Calculated mean nearest-neighbour distance, minimum optical phonon frequency, formation energy and maximum zone-centre phonon frequency without LO shift for crystals of space group Amm2

The table below lists mean nearest-neighbour distance, minimum optical phonon frequency, formation energy and maximum zone-centre phonon frequency without LO shift for 10 crystals of space group Amm2, all calculated with PET-OMat-S in UPET 0.3.1.

```
crystal,mean nearest-neighbour distance (Å),min. optical phonon at Γ (cm⁻¹),formation energy (eV/atom),"max. phonon at Γ, no LO shift (cm⁻¹)"
TaMnC2,1.8942,-78,0.47,764.56
Si2Ge3Sn2C,2.2725,35,0.33,601.15
GaB3As2N2,1.7890,-335,0.24,807.20
Co4Ir2WMo,2.5636,100,-0.17,259.21
BaB2C6,1.6305,-52,-0.22,1388.55
Ga4SbAs2P,2.4639,43,-0.26,315.13
Co2PdPt3Si3,2.3903,33,-0.46,417.28
HfTi3Si8,2.5140,145,-0.54,449.24
Mn2CrNi3P3,2.2645,148,-0.56,395.41
SiPN3,1.6704,77,-0.68,1113.97
```

The highest formation energy in the table belongs to TaMnC2, at 0.47 eV/atom, and the lowest to SiPN3, at -0.68 eV/atom. In most cases a higher minimum optical phonon frequency goes along with a lower formation energy. Co4Ir2WMo goes against this: its minimum optical phonon frequency is higher than that of Co2PdPt3Si3 (100 cm⁻¹ against 33 cm⁻¹), yet its formation energy is higher (-0.17 eV/atom against -0.46 eV/atom). Another exception is Si2Ge3Sn2C compared with BaB2C6. Si2Ge3Sn2C has the higher minimum optical phonon frequency (35 cm⁻¹ against -52 cm⁻¹), yet its formation energy of 0.33 eV/atom is higher than the -0.22 eV/atom of BaB2C6. Averaged over the 3 crystals that contain carbon, the formation energy is 0.19 eV/atom. The others average -0.35 eV/atom. A quick note on the table: negative frequencies stand for imaginary ones. An imaginary frequency means the structure is not stable in this form.